The following table gives the maximum atomic spin moment and work function for 10 films that contain iron. These values come from PBE calculations carried out in GPAW 26.7.0.

```
crystal          crystal structure                     film  max. spin moment of an atom (μB)  work function (eV)
MnFeSe2(11-20)               P-3m1                    3.8 Å                               4.0               5.146
Fe2CoNiB2(110)                Fmm2                    7.2 Å                               2.7               4.480
FeNiPt2(110)                P4/mmm                    3.8 Å                               3.2               5.131
FeCo(110)                        –  12 Å, Fe at the surface                               2.9               4.853
FeCoNi2(110)                  Pmm2                    6.1 Å                               2.8               4.947
SrCdFeO4(001)                    –  12 Å, Cd at the surface                               2.7               4.497
LiCdFe2As2(100)                  –   8 Å, Cd at the surface                               2.1               4.366
ZnFeNiSn(110)                 P4mm                    4.3 Å                               2.5               4.377
Ti2Fe(001)                       –  12 Å, Fe at the surface                               2.4               4.107
Fe3Co2Ni(110)               P4/mmm                    4.1 Å                               2.9               4.771
```

Where the maximum atomic spin moment is larger, the work function is usually larger too. The trend does not hold for Fe3Co2Ni(110) and FeCoNi2(110). Although the maximum atomic spin moment of Fe3Co2Ni(110) is larger (2.9 μB compared with 2.8 μB), its work function is smaller, at 4.771 eV against 4.947 eV. The work function spans from 4.107 eV for Ti2Fe(001) to 5.146 eV for MnFeSe2(11-20).